# Table of band gap, effective electron mass and effective hole mass for crystals of three elements

We calculated the band gap, effective electron mass and effective hole mass of 12 crystals of three elements with AM05, using Quantum ESPRESSO. The table collects the results. Structure relaxation was done separately, with PBE. Mean atomic mass is given for reference. It is determined by the formula, not computed. Band gaps calculated with AM05 are usually smaller than measured ones.

| crystal | structure | band gap (eV) | electron mass (mₑ) | hole mass (mₑ) | mean atomic mass (u) |
|---|---|---|---|---|---|
| Ga4As3P | Cm | 0.400 | 0.03 | 0.069 | 66.8 |
| Al3Ga2As5 | I-4m2 | 0.928 | 0.07 | 0.149 | 59.5 |
| Al4Sb3As | P-43m | 0.717 | 0.17 | 0.160 | 68.5 |
| Lu2InN3 | Immm | 1.386 | 0.36 | 0.572 | 84.5 |
| LuYO3 | P3m1 | 4.215 | 0.46 | 0.828 | 62.4 |
| ScBi3O6 | P-3m1 | 1.011 | 0.56 | 1.629 | 76.8 |
| YTaO4 | P2_1 | 3.138 | 1.56 | 1.843 | 55.6 |
| Si3GeO8 | P3 | 4.397 | 0.66 | 1.935 | 23.7 |
| SiGeO4 | P6_3 | 4.012 | 0.56 | 2.158 | 27.5 |
| SiGe3O8 | P3 | 3.260 | 0.52 | 2.383 | 31.2 |
| LiBiO3 | R-3 | 1.123 | 0.36 | 3.589 | 52.8 |
| HgSO4 | F-43m | 1.374 | 0.43 | 6.491 | 49.4 |

Crystals with a larger effective hole mass mostly have a lower mean atomic mass. Compare ScBi3O6 and Al3Ga2As5. The effective hole mass of ScBi3O6 is larger, 1.629 mₑ against 0.149 mₑ, but its mean atomic mass is higher: 76.8 u against 59.5 u. Averaged over the 8 crystals that contain oxygen, the effective hole mass is 2.607 mₑ. Over the remaining ones it is 0.237 mₑ.